Table of volume per atom and formation energy for crystals that contain boron

For 19 crystals that contain boron, the table gives the volume per atom and formation energy. The values come from calculations with PET-OMat-S, carried out in UPET. No calculation enters the mean atomic mass. It is derived from the formula of each crystal.

```json
[
  {"crystal": "AlB4As5", "structure": "R3m", "mean atomic mass (u)": 44.48, "volume per atom (Å³)": 15.6, "formation energy (eV/atom)": 0.0353},
  {"crystal": "Al3BAs4", "structure": "Amm2", "mean atomic mass (u)": 48.93, "volume per atom (Å³)": 21.1, "formation energy (eV/atom)": -0.2163},
  {"crystal": "WMoB4", "structure": "P-6m2", "mean atomic mass (u)": 53.84, "volume per atom (Å³)": 9.2, "formation energy (eV/atom)": -0.3821},
  {"crystal": "ScB2N3", "structure": "C2/m", "mean atomic mass (u)": 18.10, "volume per atom (Å³)": 9.1, "formation energy (eV/atom)": -0.9906},
  {"crystal": "Hf2Nb4B5", "structure": "C2", "mean atomic mass (u)": 71.15, "volume per atom (Å³)": 13.9, "formation energy (eV/atom)": -0.5206},
  {"crystal": "NaPt3B", "structure": "P6/mmm", "mean atomic mass (u)": 123.81, "volume per atom (Å³)": 15.1, "formation energy (eV/atom)": -0.4444},
  {"crystal": "YAg2B2C", "structure": "I4/mmm", "mean atomic mass (u)": 56.38, "volume per atom (Å³)": 13.8, "formation energy (eV/atom)": -0.0626},
  {"crystal": "Sc4InB2N7", "structure": "Cm", "mean atomic mass (u)": 29.59, "volume per atom (Å³)": 11.8, "formation energy (eV/atom)": -1.0104},
  {"crystal": "AlInB10As12", "structure": "Cm", "mean atomic mass (u)": 47.87, "volume per atom (Å³)": 15.8, "formation energy (eV/atom)": 0.1142},
  {"crystal": "Ni4BC", "structure": "I422", "mean atomic mass (u)": 42.93, "volume per atom (Å³)": 8.7, "formation energy (eV/atom)": 0.1042},
  {"crystal": "GaAgB4C4", "structure": "P2/m", "mean atomic mass (u)": 26.89, "volume per atom (Å³)": 10.6, "formation energy (eV/atom)": 0.1863},
  {"crystal": "Be2B", "structure": "antifluorite", "mean atomic mass (u)": 9.61, "volume per atom (Å³)": 8.0, "formation energy (eV/atom)": 0.0456},
  {"crystal": "Fe5GeB2", "structure": "I4/mcm", "mean atomic mass (u)": 46.68, "volume per atom (Å³)": 10.1, "formation energy (eV/atom)": -0.2382},
  {"crystal": "InBAsP", "structure": "R3m", "mean atomic mass (u)": 57.88, "volume per atom (Å³)": 19.9, "formation energy (eV/atom)": 0.1220},
  {"crystal": "B4Sb3P", "structure": "Amm2", "mean atomic mass (u)": 54.94, "volume per atom (Å³)": 16.6, "formation energy (eV/atom)": 0.2877},
  {"crystal": "MgB2", "structure": "P6/mmm", "mean atomic mass (u)": 15.31, "volume per atom (Å³)": 9.6, "formation energy (eV/atom)": -0.1233},
  {"crystal": "TaNb3B4", "structure": "Pm-3m", "mean atomic mass (u)": 62.86, "volume per atom (Å³)": 12.3, "formation energy (eV/atom)": -0.6193},
  {"crystal": "Mg2CrB6", "structure": "P6/mmm", "mean atomic mass (u)": 18.39, "volume per atom (Å³)": 8.9, "formation energy (eV/atom)": -0.1896},
  {"crystal": "B5As2P3", "structure": "Imm2", "mean atomic mass (u)": 29.68, "volume per atom (Å³)": 12.6, "formation energy (eV/atom)": -0.2421}
]
```

The volume per atom is largest for Al3BAs4 (21.1 Å³). It is smallest for Be2B (8.0 Å³). As a rule, a larger volume per atom goes with a higher mean atomic mass, though the rule need not hold for every pair. One exception is Al3BAs4. Its volume per atom of 21.1 Å³ exceeds the 13.9 Å³ of Hf2Nb4B5, but its mean atomic mass (48.93 u) is lower than that of Hf2Nb4B5 (71.15 u). Averaged over the 5 crystals that contain arsenic, the volume per atom is 17.0 Å³. For the remaining crystals the mean is 11.3 Å³.